This table covers 10 crystals of space group R-3m that contain cobalt. Its columns give the mean nearest-neighbour distance and c-axis Drude plasma energy. The numbers come from PBEsol calculations run in VASP. The average atomic mass is given for reference. It follows from the formula of each crystal.

| crystal | mean nearest-neighbour distance (Å) | mean atomic mass (u) | c-axis Drude plasma energy (eV) |
|---|---|---|---|
| CoNiPt2 | 2.609 | 126.9 | 4.791 |
| CoRu3 | 2.580 | 90.5 | 7.342 |
| CoNiRu2 | 2.542 | 79.9 | 5.676 |
| CoPt | 2.622 | 127.0 | 5.514 |
| Ta2Al3Co | 2.581 | 83.6 | 3.679 |
| Co3Ir | 2.470 | 92.3 | 5.982 |
| CoAg | 2.673 | 83.4 | 6.369 |
| CoIr | 2.566 | 125.6 | 7.502 |
| FeCo | 2.472 | 57.4 | 5.618 |
| Al2Co2Ag | 2.498 | 55.9 | 4.344 |

Let us start with the c-axis Drude plasma energy. CoIr has the highest c-axis Drude plasma energy in the table, at 7.502 eV. Ta2Al3Co has the lowest, at 3.679 eV. We looked for a connection between the mean atomic mass and the c-axis Drude plasma energy. In this table, none is clearly visible. Compare CoPt and CoIr. Their mean atomic mass is almost the same, 127.0 u and 125.6 u. Their c-axis Drude plasma energy is clearly different, 5.514 eV and 7.502 eV.